Here we collect calculated values of the electronic permittivity and formation energy for 7 crystals that contain hafnium. Every value comes from PBEsol calculations run in VASP.

```
crystal    structure  electronic relative permittivity  formation energy (eV/atom)
ZrHfPb2O6       P4mm                              6.17                      −2.607
Hf2GeO6        P-3m1                              5.86                      −2.765
CaHf2SnO6     P4/mmm                              5.80                      −2.940
ZrHf3O8        P-4m2                              5.25                      −3.617
HfO2            Pbca                              4.91                      −3.680
HfO2        P4_2/mnm                              4.72                      −3.632
Li2HfF6        P-31m                              2.32                      −3.495
```

For the formation energy, the extremes are ZrHfPb2O6 (−2.607 eV/atom) and HfO2 (Pbca) (−3.680 eV/atom), the former being the highest and the latter the lowest. The electronic permittivity and the formation energy tend to rise together: a higher electronic permittivity mostly goes with a higher formation energy. Compare HfO2 (Pbca) with Li2HfF6. The electronic permittivity is 4.91 for HfO2 (Pbca) and 2.32 for Li2HfF6, so HfO2 (Pbca) has the higher electronic permittivity, but its formation energy is lower: −3.680 eV/atom against −3.495 eV/atom.